Below are 6 crystals with the spinel structure with their elastic constant C12 and volume per atom. The values were calculated with PBE, using Quantum ESPRESSO. With PBE, volumes usually come out slightly too large and densities slightly too low.

```
crystal   C12 (GPa)  volume per atom (Å³)
Al2CdTe4       40.9                  30.1
ZnIn2O4       105.0                  13.1
Sc2CdO4       116.6                  13.3
ZnGa2O4       129.8                  10.8
ZnAl2O4       147.2                   9.8
CdAl2O4       147.8                  10.9
```

The elastic constant C12 is highest for CdAl2O4 (147.8 GPa) and lowest for Al2CdTe4 (40.9 GPa). There is a tendency for the elastic constant C12 to be lower in crystals whose volume per atom is larger. An exception is Sc2CdO4: its volume per atom is larger than that of ZnIn2O4 (13.3 Å³ against 13.1 Å³), yet its elastic constant C12 is higher (116.6 GPa against 105.0 GPa). With one element replaced by the next down its group, the elastic constant C12 falls throughout: ZnAl2O4 147.2 GPa, ZnGa2O4 129.8 GPa, ZnIn2O4 105.0 GPa.